A table of elastic constant C11 and transverse speed of sound for crystals of space group R-3m

For 17 crystals of space group R-3m I computed the elastic constant C11 and transverse speed of sound with PET-OMat-S in UPET 0.3.1. The table gives the results.

| crystal | C11 (GPa) | transverse speed of sound (km/s) |
|---|---|---|
| AlNi | 194.79 | 3.1 |
| Ta2Nb3 | 196.86 | 1.3 |
| Ir3Ru4 | 621.37 | 3.5 |
| Sc4Te3 | 90.66 | 2.3 |
| ScAl4Ga3N8 | 458.72 | 5.3 |
| HfTiGe2 | 155.11 | 2.0 |
| TlPb | 51.62 | 1.1 |
| InCuTe2 | 75.16 | 1.6 |
| GaAuTe2 | 87.75 | 1.7 |
| AgAu4 | 141.58 | 0.8 |
| Zr2Ru3N5 | 526.38 | 4.1 |
| Ga4As3 | 62.53 | 1.0 |
| Ta4NbC5 | 531.10 | 3.7 |
| TaNb3C4 | 495.71 | 4.2 |
| Rh4SiAs | 273.30 | 2.6 |
| Co2Ni2Ru | 371.86 | 3.3 |
| Ta2Mo3 | 344.29 | 2.6 |

As a tendency, I see a higher transverse speed of sound in the crystals whose elastic constant C11 is higher. An exception to this tendency: Ta2Nb3 has an elastic constant C11 of 196.86 GPa, above the 90.66 GPa of Sc4Te3, but its transverse speed of sound (1.3 km/s) is lower than that of Sc4Te3 (2.3 km/s). The transverse speed of sound ranges from 0.8 km/s for AgAu4 to 5.3 km/s for ScAl4Ga3N8. The mean transverse speed of sound is 3.6 km/s for the 3 crystals that contain ruthenium and 2.4 km/s for the remaining ones.